**Results for point defects in crystals that contain silicon: outward shift of the neighbours and maximum shift of a host atom**

The following table gives calculated values of the outward shift of the neighbours and maximum shift of a host atom for 9 point defects in crystals that contain silicon. All calculations were carried out with rigid-ion Morse in LAMMPS 22 Jul 2025.

| crystal | crystal structure | defect | mean outward shift of neighbours (Å) | max. shift of a host atom (Å) |
|---|---|---|---|---|
| Si2GeSnO8 | Cmmm | Ge-on-Si antisite, cell of 24 atoms | 0.03 | 0.05 |
| SiGeO4 | Pmmm | Si-on-Ge antisite (site 2 of 2), cell of 36 atoms | -0.04 | 0.05 |
| SiGe3O8 | C2/m | Si-on-Ge antisite (site 2 of 2), cell of 36 atoms | -0.04 | 0.05 |
| Mg2SiGeO6 | R3 | Ge-on-Si antisite, cell of 40 atoms | 0.04 | 0.07 |
| SiGe2SnO8 | Pmmm | Sn-on-Ge antisite (site 2 of 2), cell of 36 atoms | 0.09 | 0.12 |
| Si3GeO8 | C2 | Ge-on-Si antisite (site 1 of 2), cell of 24 atoms | 0.10 | 0.13 |
| Si3SnO8 | Immm | Sn-on-Si antisite (4-fold site), cell of 36 atoms | 0.19 | 0.19 |
| SiGeSn2O8 | I-4 | Ge-on-Sn antisite (4-fold site), cell of 24 atoms | -0.19 | 0.21 |
| Si2SnO6 | C2 | Si-on-Sn antisite, cell of 36 atoms | -0.30 | 0.45 |

No clear relation between the outward shift of the neighbours and the maximum shift of a host atom appeared in this table. The largest outward shift of the neighbours in the table was that of the Sn-on-Si antisite in Si3SnO8, 0.19 Å, and the smallest was that of the Si-on-Sn antisite in Si2SnO6, -0.30 Å.